Maximum gap near the Fermi level, maximum atomic spin moment and distance to the site's neighbours for point defects in crystals that contain silicon

This section collects maximum gap near the Fermi level, maximum atomic spin moment and distance to the site's neighbours for 8 point defects in crystals that contain silicon. All values are my own PBE results from VASP.

| crystal | crystal structure | defect | max. gap near the Fermi level (eV) | max. spin moment of an atom (μB) | mean distance to neighbours (Å) |
|---|---|---|---|---|---|
| SnSiO4 | Cmmm | Ag-doped, cell of 24 atoms | 0.68 | 0.264 | 2.107 |
| Si5GeN8 | Pm | 12.5% O | 1.55 | 0.326 | 1.944 |
| TiSiO4 | F-43m | 25% Al | 4.05 | 0.083 | 1.756 |
| SiO2 | C2 | 25% Al | 5.37 | 0.227 | 1.753 |
| MgSiO3 | C2/m | Ag-doped, cell of 30 atoms | 2.43 | 0.395 | 2.267 |
| SiGeO4 | C222_1 | 6.25% N | 2.61 | 0.564 | 1.781 |
| ZrHfSi2O8 | I-4m2 | B-doped, cell of 48 atoms | 4.33 | 0.176 | 1.496 |
| SiS2 | I-42d | 6.25% As | 1.78 | 0.362 | 2.377 |

Where the distance to the site's neighbours is larger, the maximum gap near the Fermi level tends to be smaller. The tendency does not hold for Ag-doped MgSiO3 and Si5GeN8 with 12.5% O. Although Ag-doped MgSiO3 has the larger distance to the site's neighbours, 2.267 Å compared with 1.944 Å, its maximum gap near the Fermi level of 2.43 eV is larger than the 1.55 eV of Si5GeN8 with 12.5% O. At the top end of distance to the site's neighbours is SiS2 with 6.25% As with 2.377 Å. At the bottom end is B-doped ZrHfSi2O8 with 1.496 Å. With distance to the site's neighbours values of 1.753 Å and 1.781 Å, SiO2 with 25% Al and SiGeO4 with 6.25% N are almost equal in this respect, yet their maximum gap near the Fermi level differs clearly: 5.37 eV against 2.61 eV.